On the minimum direct gap and electron affinity of films with (001) faces

For 13 films with (001) faces, the minimum direct gap and electron affinity were calculated with revTPSS, using VASP 6.6.1. The results are collected in the following table. Before these calculations, the structures had been relaxed with a different method, PBEsol.

```
crystal,crystal structure,film,minimum direct gap (eV),electron affinity (eV)
MgO(001),–,"8 Å, Mg at the surface",3.8,1.404
ZnP2(001),–,"14 Å, P at the surface",1.9,3.468
Zn3SbP5(001),–,"14 Å, Sb at the surface",1.8,3.101
ZnSn2O5(001),Cmcm,10.3 Å,1.1,5.602
KF(001),rock salt,21.2 Å,5.5,0.547
SnO2(001),rutile,6.4 Å,1.0,5.902
ZrHfO4(001),P2_1/c,5.4 Å,3.8,2.892
SnS2(001),Fd-3m,5.2 Å,1.6,4.419
Ta3In3Te4O8(001),–,"8 Å, Te at the surface",0.7,4.535
Ba2HfO4(001),I4/mmm,20.0 Å,3.2,0.707
LiAlO2(001),P4_12_12,7.8 Å,4.0,2.337
HfO2(001),rutile,6.4 Å,4.5,2.013
Ba2ZnO3(001),C2/c,18.7 Å,2.7,1.446
```

- Crystals with a larger electron affinity tended to have a smaller minimum direct gap.
- One exception was LiAlO2(001): its electron affinity was larger than that of Ba2HfO4(001) (2.337 eV against 0.707 eV), yet its minimum direct gap, 4.0 eV, was larger than the 3.2 eV of Ba2HfO4(001).
- ZrHfO4(001) and Ba2ZnO3(001) also ran against the tendency. ZrHfO4(001) had the larger electron affinity, 2.892 eV against 1.446 eV, but its minimum direct gap was larger, 3.8 eV compared with 2.7 eV.
- Crystals that contain tin, of which there were 3, had a mean electron affinity of 5.308 eV, compared with 2.245 eV for all others.
- The largest electron affinity in the table was that of SnO2(001), 5.902 eV, and the smallest was that of KF(001), 0.547 eV.